Crystals of space group Imm2 that contain antimony: computed estimated Vickers hardness, lattice parameter a and density

Here are 12 crystals of space group Imm2 that contain antimony. For each one we give the estimated Vickers hardness, lattice parameter a and density, calculated with PBE in VASP.

```
crystal       estimated Vickers hardness (GPa)  a (Å)  density (g/cm³)
Al4InSb5                                   4.0   4.46             4.40
Al2In3Sb3As2                               3.7   4.44             4.88
Ga3SbP2                                    6.3   4.06             4.61
AlGa2Sb2As                                 4.7   4.29             4.82
In3SbAsP                                   3.6   4.43             5.16
B3SbAs2                                   16.2   3.51             5.48
AlGa4Sb5                                   4.3   4.41             5.05
Al3SbP2                                    6.0   4.06             3.11
GaIn2Sb3                                   3.3   4.59             5.37
Al2GaIn2Sb5                                3.7   4.53             4.91
Al5SbAs3P                                  5.8   4.09             3.52
Al3SbAsP                                   5.6   4.12             3.47
```

B3SbAs2 has the highest estimated Vickers hardness in the table, at 16.2 GPa. GaIn2Sb3 has the lowest estimated Vickers hardness, at 3.3 GPa. The estimated Vickers hardness and the lattice parameter a mostly move in opposite directions here. Where the estimated Vickers hardness is higher, the lattice parameter a is usually smaller. The tendency does not always hold. For Al4InSb5 the estimated Vickers hardness is 4.0 GPa, for In3SbAsP it is 3.6 GPa. The lattice parameter a of Al4InSb5 is 4.46 Å, which is larger than the 4.43 Å of In3SbAsP. The 5 crystals that contain indium have a mean estimated Vickers hardness of 3.7 GPa. For the others the mean is 7.0 GPa.